### Lattice parameter c, band gap and mean nearest-neighbour distance for a set of crystals of space group P4/nmm that contain arsenic

Listed below are 6 crystals of space group P4/nmm that contain arsenic together with their lattice parameter c, band gap and mean nearest-neighbour distance, as calculated in VASP at the LAK level. Bear in mind that the mean atomic mass is a property of the formula alone and not an output of the calculations.

| crystal | c (Å) | band gap (eV) | mean nearest-neighbour distance (Å) | mean atomic mass (u) |
|---|---|---|---|---|
| NiIrAs | 6.151 | 0.000 | 2.38 | 108.6 |
| NiRhAs | 6.193 | 0.000 | 2.39 | 78.8 |
| NiPtAs | 6.110 | 0.000 | 2.44 | 109.6 |
| BaZnAsF | 9.687 | 0.797 | 2.63 | 74.2 |
| NaZnAs | 7.019 | 1.088 | 2.75 | 54.4 |
| KMgAs | 7.772 | 2.024 | 2.97 | 46.1 |

The mean band gap is 0.000 eV among the 3 crystals that contain nickel and 1.303 eV among those that do not. As a general trend, a crystal with a larger band gap tends to have a larger mean nearest-neighbour distance too.